The table covers 8 point defects in crystals that contain gallium. Their gap between filled and empty levels, outward shift of the neighbours and defect formation energy were not measured but calculated, using r2SCAN+D3(BJ) as implemented in VASP.

| crystal | crystal structure | defect | gap between filled and empty levels (eV) | mean outward shift of neighbours (Å) | defect formation energy (eV) |
|---|---|---|---|---|---|
| NbGaSe2S2 | Pm | S vacancy (2-fold site), cell of 23 atoms | 0.191 | 0.59 | 1.295 |
| Ga2TeSe | P6_3mc | Se-on-Te antisite, cell of 32 atoms | 0.874 | -0.06 | -0.609 |
| GaInS2 | P6_3mc | Ga-on-In antisite, cell of 32 atoms | 1.523 | -0.15 | -0.258 |
| Ga4Se3S | P3m1 | Se vacancy (site 1 of 3), cell of 31 atoms | 0.505 | -0.18 | 3.180 |
| GaInSe2 | P3m1 | Se vacancy (site 1 of 6), cell of 35 atoms | 0.453 | -0.29 | 3.537 |
| Ga8Te2Se3S3 | P1 | Te vacancy (site 2 of 2), cell of 31 atoms | 0.458 | -0.32 | 1.873 |
| Ga4Te3Se | P3m1 | Ga vacancy (site 2 of 4), cell of 31 atoms | 0.000 | -0.52 | 2.201 |
| GaIn3Se3S | P3m1 | In vacancy (next to 1 In and 3 Se), cell of 31 atoms | 0.000 | -0.77 | 3.235 |

Where the defect formation energy was higher, the outward shift of the neighbours was mostly smaller. The Se vacancy in Ga4Se3S and the Te vacancy in Ga8Te2Se3S3 did not fit this. The defect formation energy of the Se vacancy in Ga4Se3S was higher (3.180 eV against 1.873 eV), but its outward shift of the neighbours, -0.18 Å, was larger than the -0.32 Å of the Te vacancy in Ga8Te2Se3S3. The Se vacancy in GaInSe2 came out with the highest defect formation energy (3.537 eV), while the Se-on-Te antisite in Ga2TeSe had the lowest (-0.609 eV). The defects were neutral, and their energies are for atoms exchanged with the pure elements.